Values of density and mean nearest-neighbour distance across crystals of space group P4/mmm

For this entry we calculated the density and mean nearest-neighbour distance of 20 crystals of space group P4/mmm, using SevenNet-l3i5 as implemented in SevenNet.

| crystal | density (g/cm³) | mean nearest-neighbour distance (Å) |
|---|---|---|
| Fe4CoPt5 | 15.1 | 2.667 |
| MgZnCd4N4 | 6.4 | 2.114 |
| SrCaTi2O6 | 4.4 | 2.112 |
| DyBi2ClO4 | 8.2 | 2.415 |
| TaClO2 | 5.4 | 2.086 |
| TiMnHg2O6 | 8.5 | 2.088 |
| NbCo2Ru | 9.8 | 2.652 |
| SnPbBi2O6 | 9.2 | 2.238 |
| Sc2AlRuO6 | 4.9 | 1.986 |
| Ba2CdHgO4 | 6.3 | 2.265 |
| Sr2NbFeO6 | 5.3 | 2.136 |
| BaSr2Pb3O9 | 7.4 | 2.326 |
| VAl | 4.5 | 2.722 |
| KAgF3 | 4.0 | 2.381 |
| LuScN2 | 8.2 | 2.320 |
| GaPb2SbO6 | 9.0 | 2.130 |
| Y2ScAlO6 | 4.9 | 2.049 |
| SrCaSn2Se6 | 4.8 | 2.835 |
| Ni3PtSi8 | 5.9 | 2.363 |
| Pb2SeS | 7.6 | 3.056 |

Knowing the mean nearest-neighbour distance of a crystal here does not tell you much about its density. The density ranges from 4.0 g/cm³ for KAgF3 up to 15.1 g/cm³ for Fe4CoPt5.

Although SrCaTi2O6 and GaPb2SbO6 are close in mean nearest-neighbour distance (2.112 Å and 2.130 Å), they are well apart in density (4.4 g/cm³ and 9.0 g/cm³). Averaged over the 3 crystals that contain aluminium, the density is 4.8 g/cm³, compared with 7.4 g/cm³ for the remaining ones.